### Computed band gap and shear modulus across crystals of space group C2/m

Calculations with PBE+D3(BJ) in CP2K 2026.2 provided the band gap and shear modulus of 7 crystals of space group C2/m, which are summarized in the table below. Only the mean atomic mass is not a calculated quantity here. It is fixed by the formula. It is common for PBE+D3(BJ) to give band gaps that are smaller than those measured.

```json
[
  {"crystal": "Te", "band gap (eV)": 0.0, "shear modulus (GPa)": 9.65, "mean atomic mass (u)": 127.60},
  {"crystal": "Cs3I2Br", "band gap (eV)": 3.8, "shear modulus (GPa)": 7.79, "mean atomic mass (u)": 122.07},
  {"crystal": "BiSbTe3", "band gap (eV)": 0.0, "shear modulus (GPa)": 24.30, "mean atomic mass (u)": 142.71},
  {"crystal": "GeSn2Se6", "band gap (eV)": 0.0, "shear modulus (GPa)": 17.70, "mean atomic mass (u)": 87.10},
  {"crystal": "SbBr3", "band gap (eV)": 2.2, "shear modulus (GPa)": 6.24, "mean atomic mass (u)": 90.37},
  {"crystal": "BiBr3", "band gap (eV)": 2.6, "shear modulus (GPa)": 5.64, "mean atomic mass (u)": 112.17},
  {"crystal": "InTe", "band gap (eV)": 0.0, "shear modulus (GPa)": 16.07, "mean atomic mass (u)": 121.21}
]
```

There is a general tendency for the band gap to be smaller in crystals whose shear modulus is higher. Against this trend, Cs3I2Br has a higher shear modulus than SbBr3 (7.79 GPa versus 6.24 GPa), and still the band gap of Cs3I2Br is larger: 3.8 eV against 2.2 eV. Among the entries, 3 contain bromine. Their mean shear modulus is 6.56 GPa, compared with 16.93 GPa for the rest. At the upper end of the shear modulus column stands BiSbTe3 with 24.30 GPa. At the lower end stands BiBr3 with 5.64 GPa.